**A table of crystals that contain indium with their density, volume per atom and formation energy**

Below are 15 crystals that contain indium. Their density, volume per atom and formation energy come from PBEsol calculations carried out in Quantum ESPRESSO 7.5. The mean atomic mass is not a result of the calculations. It follows from the formula.

| crystal | mean atomic mass (u) | density (g/cm³) | volume per atom (Å³) | formation energy (eV/atom) |
|---|---|---|---|---|
| Ga3In3Sb2P4 (P3m1) | 77 | 5.0 | 25.5 | -0.15 |
| Al2Ga3InSb6 (P3m1) | 92 | 5.2 | 29.7 | -0.10 |
| Ga2In2AsN3 (Pmm2) | 61 | 6.4 | 15.7 | -0.07 |
| In3Ge (Fm-3m) | 104 | 7.3 | 23.8 | 0.10 |
| Sc2GaInSe6 (R3) | 75 | 5.3 | 23.6 | -1.01 |
| In2Sn (antifluorite) | 116 | 6.6 | 29.3 | 0.06 |
| In2CuSn2 (C2/c) | 106 | 7.8 | 22.7 | -0.02 |
| LiTa2InN4 (I-4m2) | 67 | 10.7 | 10.5 | -0.73 |
| Sc3InO6 (Cm) | 35 | 4.7 | 12.2 | -3.08 |
| In4SbN3 (P-43m) | 78 | 6.7 | 19.3 | 0.28 |
| LaScInN3 (Imm2) | 57 | 6.5 | 14.5 | -1.02 |
| InSn (CsCl type) | 117 | 7.5 | 25.9 | 0.01 |
| In2Ge2O7 (C2/m) | 44 | 5.7 | 13.0 | -1.71 |
| In3As2P (I-4m2) | 88 | 5.3 | 27.2 | -0.19 |
| InAg3S2 (Ibam) | 84 | 5.8 | 24.2 | 0.00 |

Of all entries, Al2Ga3InSb6 has the largest volume per atom (29.7 Å³) and LiTa2InN4 has the smallest (10.5 Å³). Comparing any two crystals, the one with the higher mean atomic mass usually has the larger volume per atom too. The tendency does not hold for In2CuSn2 and Ga3In3Sb2P4. Although In2CuSn2 has the higher mean atomic mass, 106 u compared with 77 u, its volume per atom of 22.7 Å³ is smaller than the 25.5 Å³ of Ga3In3Sb2P4. Another exception is InSn compared with Al2Ga3InSb6. Although InSn has the higher mean atomic mass, 117 u against 92 u for Al2Ga3InSb6, it has a smaller volume per atom: 25.9 Å³ against 29.7 Å³. The 4 crystals that contain nitrogen have a mean volume per atom of 15.0 Å³, the others one of 23.4 Å³.